# Computed values of bulk modulus and density for crystals that contain gallium

This table records the bulk modulus and density calculated for 7 crystals that contain gallium. Quantum ESPRESSO was used with rev-vdW-DF2 throughout. The mean atomic mass was obtained from the formula of each crystal, not from the calculations.

```
crystal	bulk modulus (GPa)	density (g/cm³)	mean atomic mass (u)
GaN (P-6m2)	88.0	5.082	41.87
GaBAsN (Amm2)	85.5	4.208	42.37
GaBAsN (P-6m2)	69.3	4.328	42.37
GaP (P-6m2)	42.3	3.590	50.35
GaInS2 (Cm)	33.0	4.660	62.17
Ga2TeSe (R3m)	27.3	5.171	86.50
GaTe (P6_3/mmc)	24.1	5.330	98.66
```

In most cases, a higher bulk modulus went with a lower mean atomic mass. Of the crystals in the table, GaN had the highest bulk modulus, at 88.0 GPa, and GaTe the lowest, at 24.1 GPa.